# Calculated elastic constant C44, elastic constant C12 and Fermi velocity for crystals of two elements

Below you'll find elastic constant C44, elastic constant C12 and Fermi velocity of 13 crystals of two elements, as calculated with LDA in VASP 6.6.1.

<table>
<tr><th>crystal</th><th>C44 (GPa)</th><th>C12 (GPa)</th><th>mean Fermi velocity (×10⁵ m/s)</th></tr>
<tr><td>Al2Cd (CdI2 type)</td><td>12.14</td><td>66.8</td><td>12.26</td></tr>
<tr><td>ScBi (rock salt)</td><td>21.70</td><td>23.3</td><td>6.46</td></tr>
<tr><td>NbGe (rock salt)</td><td>25.53</td><td>48.9</td><td>4.91</td></tr>
<tr><td>ZrS (rock salt)</td><td>31.98</td><td>46.6</td><td>8.36</td></tr>
<tr><td>LiZn (Fd-3m)</td><td>58.05</td><td>46.0</td><td>10.27</td></tr>
<tr><td>CdAg (P4/mmm)</td><td>61.87</td><td>85.5</td><td>14.66</td></tr>
<tr><td>NiSi2 (fluorite)</td><td>78.37</td><td>143.8</td><td>6.70</td></tr>
<tr><td>FePd (CsCl type)</td><td>99.35</td><td>241.8</td><td>2.71</td></tr>
<tr><td>VZn3 (Cu3Au type)</td><td>105.13</td><td>113.8</td><td>3.81</td></tr>
<tr><td>GaPt3 (Cu3Au type)</td><td>116.63</td><td>215.3</td><td>3.62</td></tr>
<tr><td>MnFe2 (CdI2 type)</td><td>156.40</td><td>224.4</td><td>3.06</td></tr>
<tr><td>HfN (NiAs type)</td><td>159.41</td><td>163.6</td><td>5.81</td></tr>
<tr><td>MnFe (CsCl type)</td><td>176.00</td><td>252.5</td><td>2.94</td></tr>
</table>

The highest Fermi velocity in the table belongs to CdAg at 14.66 ×10⁵ m/s, and the lowest to FePd at 2.71 ×10⁵ m/s. There is a tendency for elastic constant C12 and Fermi velocity to move in opposite directions: where the elastic constant C12 is higher, the Fermi velocity is usually lower. Not every crystal follows the trend. For CdAg the elastic constant C12 is 85.5 GPa, higher than the 23.3 GPa of ScBi, and still its Fermi velocity (14.66 ×10⁵ m/s) is higher than that of ScBi (6.46 ×10⁵ m/s). One more exception concerns NiSi2 and NbGe. The elastic constant C12 is 143.8 GPa for NiSi2 and 48.9 GPa for NbGe, so the elastic constant C12 of NiSi2 is higher. Even so, NiSi2 ends up with a Fermi velocity of 6.70 ×10⁵ m/s, which is higher than the 4.91 ×10⁵ m/s of NbGe. Averaged over the 3 crystals that contain iron, the Fermi velocity is 2.90 ×10⁵ m/s, compared with 7.69 ×10⁵ m/s for the rest.